The table below lists the mean nearest-neighbour distance, formation energy and minimum direct gap of 9 crystals that contain hafnium, which I calculated with r2SCAN in VASP 6.6.1.

| crystal | mean nearest-neighbour distance (Å) | formation energy (eV/atom) | minimum direct gap (eV) |
|---|---|---|---|
| HfSiO4 (P-6m2) | 1.69 | -3.304 | 5.3 |
| HfSi2N4 (Imma) | 1.86 | -1.116 | 1.1 |
| HfNbO4 (C2/m) | 1.97 | -3.276 | 0.5 |
| MgHfO3 (P4mm) | 2.01 | -3.174 | 3.0 |
| RbScHf2O6 (P4/mmm) | 2.12 | -3.316 | 2.1 |
| KHf2AlO6 (P4/mmm) | 2.15 | -2.708 | 1.0 |
| SrHfO3 (Cmcm) | 2.18 | -3.746 | 4.6 |
| SrHf2PbO6 (Fm-3m) | 2.22 | -3.284 | 3.7 |
| Zr3HfS8 (C2/m) | 2.56 | -1.500 | 0.3 |

There was a general tendency for a larger minimum direct gap to go with a lower formation energy. One exception was HfSi2N4: its minimum direct gap was larger than that of HfNbO4 (1.1 eV against 0.5 eV), yet its formation energy was higher (-1.116 eV/atom against -3.276 eV/atom). In terms of minimum direct gap, HfSiO4 was at the top with 5.3 eV and Zr3HfS8 at the bottom with 0.3 eV.

These results said nothing about whether each crystal can actually be made. Some of them exist only on paper.